### Distance to the site's neighbours and maximum gap near the Fermi level calculated for point defects in crystals that contain tin

Calculated values of the distance to the site's neighbours and maximum gap near the Fermi level are reported for 10 point defects in crystals that contain tin. All calculations were performed with Quantum ESPRESSO at the PBEsol level.

| crystal | crystal structure | defect | mean distance to neighbours (Å) | max. gap near the Fermi level (eV) |
|---|---|---|---|---|
| BaSnO3 | cubic perovskite | La-doped, cell of 40 atoms | 2.813 | 0.832 |
| ZrNiSn | half-Heusler | 12.5% Cu | 2.664 | 0.466 |
| Ge3Sn3N8 | P-6 | S-doped, cell of 28 atoms | 2.461 | 0.312 |
| SnC | I-4m2 | In-doped, −1.5% biaxial strain in the (001) plane, cell of 32 atoms | 2.210 | 0.815 |
| SnO2 | P4_2/mnm | Be-doped, cell of 24 atoms | 2.095 | 1.504 |
| Zn2GeSnO6 | R3 | In-doped, cell of 40 atoms | 2.075 | 1.160 |
| Si5SnC6 | P3m1 | Ga-doped, cell of 48 atoms | 2.014 | 1.208 |
| Ba2TiSnO6 | Fm-3m | Ga-doped, cell of 40 atoms | 2.008 | 2.591 |
| TiSnPb2O6 | P4mm | Ta-doped, cell of 40 atoms | 2.005 | 2.342 |
| SiGeSn2O8 | Cmmm | Ga-doped, cell of 48 atoms | 1.999 | 1.533 |

As a general tendency, crystals whose maximum gap near the Fermi level is larger have a smaller distance to the site's neighbours. This tendency is not followed by La-doped BaSnO3 and S-doped Ge3Sn3N8. Although the maximum gap near the Fermi level of La-doped BaSnO3 is larger (0.832 eV against 0.312 eV), its distance to the site's neighbours of 2.813 Å is larger than the 2.461 Å of S-doped Ge3Sn3N8. Among the crystals listed, Ga-doped Ba2TiSnO6 exhibits the largest maximum gap near the Fermi level, at 2.591 eV, while S-doped Ge3Sn3N8 exhibits the smallest, at 0.312 eV.